# Calculated net spin moments per atom of crystals of two elements

Calculations with LDA, performed in Quantum ESPRESSO, provide the net spin moments per atom of the 11 crystals of two elements gathered in the following table. The structures used here had previously been relaxed with rev-vdW-DF2. Note that the mean atomic mass is determined by the composition, not by the calculations.

| crystal | structure | net moment per atom (μB) | mean atomic mass (u) |
|---|---|---|---|
| FeSe | Cmme | 0.000 | 67.41 |
| MoCl3 | C2/m | 0.113 | 50.58 |
| FeTe2 | P6_3/mmc | 0.564 | 103.68 |
| MoTe2 | Pa-3 | 0.575 | 117.05 |
| CrSe2 | CdI2 type | 0.723 | 69.98 |
| CrCl3 | R-3 | 0.750 | 39.59 |
| CrCl3 | C2/m | 0.750 | 39.59 |
| CrBr3 | R-3 | 0.750 | 72.93 |
| FeCl2 | CdI2 type | 1.333 | 42.25 |
| FeBr2 | CdI2 type | 1.333 | 71.88 |
| MnBr2 | rutile | 1.667 | 71.58 |

Within this table, the mean atomic mass and the net spin moment per atom show no clear relation to each other. The largest net spin moment per atom in the table belongs to MnBr2 (1.667 μB), and the smallest to FeSe (0.000 μB).